# Computed Fermi velocity and density of states near the Fermi level for crystals of two elements

For 8 crystals of two elements, the table gives the Fermi velocity and density of states near the Fermi level obtained from PBE calculations in GPAW 26.7.0. Relaxation of the crystal structures had been done beforehand with rev-vdW-DF2. The mean atomic mass is not a calculated result but follows from the formula.

| crystal | structure | mean Fermi velocity (×10⁵ m/s) | mean atomic mass (u) | DOS within 0.2 eV of the Fermi level (states/eV per atom) |
|---|---|---|---|---|
| PtTe | R-3m | 7.754 | 161.3 | 0.48 |
| CoTe2 | CdI2 type | 5.244 | 104.7 | 0.55 |
| GeSe2 | CdI2 type | 3.222 | 76.9 | 0.29 |
| FeS | P4/nmm | 3.139 | 44.0 | 0.53 |
| FeCl2 | R-3m | 1.656 | 42.2 | 0.75 |
| CuBr2 | CdI2 type | 1.468 | 74.5 | 1.94 |
| FeCl2 | CdI2 type | 1.374 | 42.2 | 0.85 |
| FeCl2 | P-3m1 | 1.371 | 42.2 | 0.86 |

In general, a higher Fermi velocity goes with a higher mean atomic mass in this table. The tendency does not hold for FeS and CuBr2. Of the two, FeS has the higher Fermi velocity (3.139 ×10⁵ m/s against 1.468 ×10⁵ m/s), while its mean atomic mass is lower: 44.0 u against 74.5 u. On average, the Fermi velocity is 1.467 ×10⁵ m/s for the 3 crystals that contain chlorine and 4.165 ×10⁵ m/s for the rest.